This table covers 9 crystals that contain tellurium. Their mean nearest-neighbour distance and density were obtained from calculations with MACE-MPA-0 in MACE 0.3.16. Unlike the other columns, the mean atomic mass derives from the formula rather than from the calculations.

| crystal | mean atomic mass (u) | mean nearest-neighbour distance (Å) | density (g/cm³) |
|---|---|---|---|
| NbTeF2 (P4/mmm) | 65 | 2.2178 | 4.7 |
| K2TeBrF6 (Fm-3m) | 40 | 2.4051 | 2.9 |
| Zn2Cd2Te3Se (R3m) | 102 | 2.6684 | 5.4 |
| Hg4Te2SeS (Pm) | 146 | 2.7108 | 7.3 |
| MgMnTe2 (P-4m2) | 84 | 2.7851 | 4.1 |
| ZnCd2Te3 (P6_3mc) | 112 | 2.7866 | 5.4 |
| Ge3Te2Se (P-3m1) | 92 | 2.9226 | 6.0 |
| Pb3Te2Se (I4/mmm) | 159 | 3.1734 | 7.8 |
| HgTe (CsCl type) | 164 | 3.3091 | 9.8 |

- The mean nearest-neighbour distance is largest for HgTe, with 3.3091 Å, and smallest for NbTeF2, with 2.2178 Å.
- Crystals with a larger mean nearest-neighbour distance generally have a higher mean atomic mass as well.
- One departure from the trend concerns Ge3Te2Se and Hg4Te2SeS. The mean nearest-neighbour distance is 2.9226 Å for Ge3Te2Se and 2.7108 Å for Hg4Te2SeS, while the mean atomic mass is 92 u and 146 u respectively, so the mean atomic mass of Ge3Te2Se is lower.
- The tendency is also broken by MgMnTe2 and Zn2Cd2Te3Se, since the larger mean nearest-neighbour distance belongs to MgMnTe2 (2.7851 Å, against 2.6684 Å for Zn2Cd2Te3Se) while MgMnTe2 has the lower mean atomic mass (84 u, against 102 u).